Using PBE+D3(BJ) as implemented in VASP, the outward shift of the neighbours and density of states near the Fermi level of 19 point defects in crystals that contain tin were calculated. The results are shown below.

\begin{tabular}{lrrrr}
\hline
crystal & crystal structure & defect & mean outward shift of neighbours (Å) & DOS within 0.4 eV of the Fermi level (states/eV per atom) \\
\hline
TaSnSe4 & P-3m1 & Se vacancy (next to 3 Ta), cell of 23 atoms & 0.414 & 0.3 \\
TiTaSnS6 & P3m1 & S vacancy (site 3 of 6), cell of 35 atoms & 0.339 & 0.3 \\
NbSnSe2S2 & P3m1 & Sn-on-Se antisite (next to 3 Nb), cell of 24 atoms & 0.218 & 0.4 \\
HfSnTe3S & Pm & Te vacancy (site 3 of 3), cell of 23 atoms & 0.157 & 0.3 \\
TiSnSeS3 & Pm & Sn-on-Se antisite, cell of 24 atoms & 0.111 & 0.2 \\
Mo3SnS8 & P-6m2 & S-on-Mo antisite (site 2 of 2), cell of 36 atoms & 0.070 & 0.2 \\
Sn4TeSe3S4 & P3m1 & Se vacancy (site 2 of 3), cell of 35 atoms & 0.041 & 0.2 \\
Sn2TeSe2S & P3m1 & Te-on-Se antisite (site 2 of 2), cell of 24 atoms & 0.030 & 0.3 \\
GeSnSe4 & P-3m1 & Sn-on-Se antisite (next to 3 Sn), cell of 24 atoms & 0.020 & 0.4 \\
Sn2TeSeS2 & P3m1 & Se vacancy, cell of 23 atoms & 0.002 & 0.3 \\
PtSnSe3S & P3m1 & S vacancy, cell of 23 atoms & -0.009 & 0.2 \\
TiSn2Se6 & R-3 & Sn vacancy, cell of 35 atoms & -0.025 & 0.6 \\
Sn2TeS3 & P3m1 & Sn-on-S antisite (site 2 of 3), cell of 24 atoms & -0.033 & 0.4 \\
Pt2SnSe6 & P-3m1 & Se-on-Sn antisite, cell of 36 atoms & -0.036 & 0.2 \\
SnO & P4/nmm & O vacancy, cell of 31 atoms & -0.045 & 0.1 \\
NbSnS4 & P3m1 & Nb vacancy, cell of 23 atoms & -0.049 & 0.2 \\
ReSnS4 & P-6m2 & S vacancy (next to 3 Sn), cell of 23 atoms & -0.056 & 0.5 \\
TiNbSnS6 & P3m1 & Ti-on-Sn antisite, cell of 36 atoms & -0.092 & 0.3 \\
CdGe2SnTe2 & R3m & Te vacancy (next to 3 Sn), cell of 23 atoms & -0.461 & 0.5 \\
\hline
\end{tabular}

Among these crystals, the Se vacancy in TaSnSe4 has the largest outward shift of the neighbours, at 0.414 Å, and the Te vacancy in CdGe2SnTe2 the smallest, at −0.461 Å. The outward shift of the neighbours does not follow the density of states near the Fermi level in any clear way here.